Overview of surface energy, ionisation energy and electron affinity in films that contain nitrogen

For 17 films that contain nitrogen, the table gives the surface energy, ionisation energy and electron affinity calculated with LDA in CP2K 2026.2.

| crystal | crystal structure | film | surface energy (J/m²) | ionisation energy (eV) | electron affinity (eV) |
|---|---|---|---|---|---|
| YN(001) | rock salt | 12.1 Å | 1.291 | 3.54 | 3.52 |
| ScInN2(001) | I4_1/amd | 6.8 Å | 1.235 | 4.16 | 4.01 |
| B6AsP2N3(10-10) | P31m | 13.0 Å | 0.054 | 4.41 | 4.22 |
| Sc2InN3(010) | Immm | 4.5 Å | 1.227 | 4.46 | 3.07 |
| GaInSbN(11-20) | R3m | 7.8 Å | 0.428 | 4.65 | 4.52 |
| B2PN(11-20) | R3m | 7.2 Å | 0.980 | 5.17 | 5.07 |
| AlGaB2N4(11-20) | P3m1 | 7.2 Å | 1.146 | 5.35 | 3.18 |
| Ga3AsN2(010) | Cmc2_1 | 8.9 Å | 1.191 | 5.41 | 4.20 |
| AlB2N3(010) | Cm | 4.0 Å | 2.492 | 5.48 | 4.45 |
| Al2PN(11-20) | P3m1 | 5.2 Å | 0.907 | 5.49 | 4.09 |
| InN(110) | zinc blende | 8.9 Å | 1.632 | 5.55 | 5.11 |
| AlN(110) | zinc blende | 6.2 Å | 2.597 | 5.96 | 3.27 |
| GaN(110) | zinc blende | 11.3 Å | 2.150 | 6.06 | 4.48 |
| GaAlN2(11-20) | P3m1 | 6.3 Å | 2.277 | 6.10 | 3.76 |
| Si3N4(0001) | P6_3/m | 4.4 Å | 3.283 | 6.18 | 4.77 |
| Ge2SnN4(010) | P2_1/m | 6.4 Å | 2.032 | 6.20 | 5.52 |
| Ge3N4(0001) | P6_3/m | 4.6 Å | 2.525 | 6.30 | 5.72 |

- With 3.283 J/m², Si3N4(0001) has the highest surface energy listed, while B6AsP2N3(10-10) has the lowest at 0.054 J/m².
- As a rule, a higher ionisation energy goes with a higher surface energy in this table, though not in every case.
- Against the tendency, Al2PN(11-20) has a higher ionisation energy than YN(001) (5.49 eV against 3.54 eV) and still a surface energy that is lower, 0.907 J/m² against 1.291 J/m².
- The ionisation energy of AlB2N3(010) is 5.48 eV, close to the 5.49 eV of Al2PN(11-20), yet the surface energy is 2.492 J/m² against 0.907 J/m².
- Averaged over the 3 crystals that contain phosphorus, the surface energy is 0.647 J/m². For the rest it is 1.822 J/m².